In the following table you will find 7 point defects in crystals that contain tin together with their substitution energy and distance to the site's neighbours. All of these numbers were calculated with rVV10 in the unnamed code.

| crystal | crystal structure | defect | substitution energy (eV) | mean distance to neighbours (Å) |
|---|---|---|---|---|
| ZrSnS4 | P-3m1 | V-doped, cell of 24 atoms | 2.88 | 2.460 |
| Ta2Sn3Se10 | C2/m | Bi-doped, cell of 30 atoms | 0.45 | 2.918 |
| Pt2Sn3S10 | C2/m | Cl-doped, cell of 45 atoms | -0.28 | 2.801 |
| SnSe2 | CdI2 type | Rh-doped, cell of 27 atoms | -0.39 | 2.558 |
| Sn2Sb2Te4S | P-3m1 | Br-doped, cell of 36 atoms | -0.58 | 3.274 |
| TiVSn2Se8 | Cm | I-doped, cell of 24 atoms | -0.76 | 2.974 |
| CuSnO2 | P4mm | Li-doped, cell of 32 atoms | -2.18 | 2.056 |

- Of all the crystals here, V-doped ZrSnS4 has the highest substitution energy (2.88 eV), while Li-doped CuSnO2 has the lowest (-2.18 eV).
- There is no clear tendency linking the distances to the site's neighbours and the substitution energies of these crystals.
- Averaged over the 3 crystals that contain sulfur, the substitution energy is 0.67 eV, compared with -0.72 eV for the remaining crystals.

For these neutral defects, the energies refer to atoms exchanged with the pure elements.